Crystals that contain hafnium: band gap, density and formation energy

Below are the band gap, density and formation energy of 15 crystals that contain hafnium. All values come from revPBE calculations run in SIESTA.

| crystal | structure | band gap (eV) | density (g/cm³) | formation energy (eV/atom) |
|---|---|---|---|---|
| HfCdSi2O7 | C2 | 3.680 | 5.4 | -2.5149 |
| Sr3Hf2O7 | I4/mmm | 3.641 | 6.6 | -3.2281 |
| Hf2SnPbO6 | P4/mmm | 2.112 | 8.9 | -2.4550 |
| Hf2SN2 | Immm | 2.082 | 8.1 | -1.7366 |
| HfMoO5 | I4mm | 0.890 | 4.3 | -2.3584 |
| HfTiW2O8 | Cmm2 | 0.000 | 8.5 | -2.3701 |
| HfWO4 | Cmmm | 0.000 | 9.5 | -2.4382 |
| HfCo3B2 | P6/mmm | 0.000 | 10.0 | -0.5588 |
| HfN | wurtzite | 0.000 | 10.6 | -1.3241 |
| HfCo3P2 | P6/mmm | 0.000 | 9.1 | -0.6155 |
| HfAl2Co3 | P6/mmm | 0.000 | 8.1 | -0.3381 |
| HfSiGe | F222 | 0.000 | 8.9 | -0.4261 |
| Zr2HfTiNb2N6 | Amm2 | 0.000 | 8.2 | -1.5498 |
| HfNi2Si2 | I4/mmm | 0.000 | 8.4 | -0.7346 |
| HfTiSi2Ge2 | F222 | 0.000 | 7.2 | -0.4066 |

The formation energy and the band gap mostly move in opposite directions here. A crystal with a higher formation energy usually has a smaller band gap. For Hf2SN2 against HfWO4 it works the other way: the higher formation energy belongs to Hf2SN2 (-1.7366 eV/atom against -2.4382 eV/atom), but the band gap of Hf2SN2 is larger (2.082 eV against 0.000 eV). Among the 6 crystals that contain oxygen, the mean formation energy comes to -2.5608 eV/atom. The other crystals reach a mean of -0.8545 eV/atom. Looking at the formation energy, HfAl2Co3 comes out on top with -0.3381 eV/atom, and Sr3Hf2O7 comes last with -3.2281 eV/atom.

Measured band gaps are usually larger than those calculated with revPBE.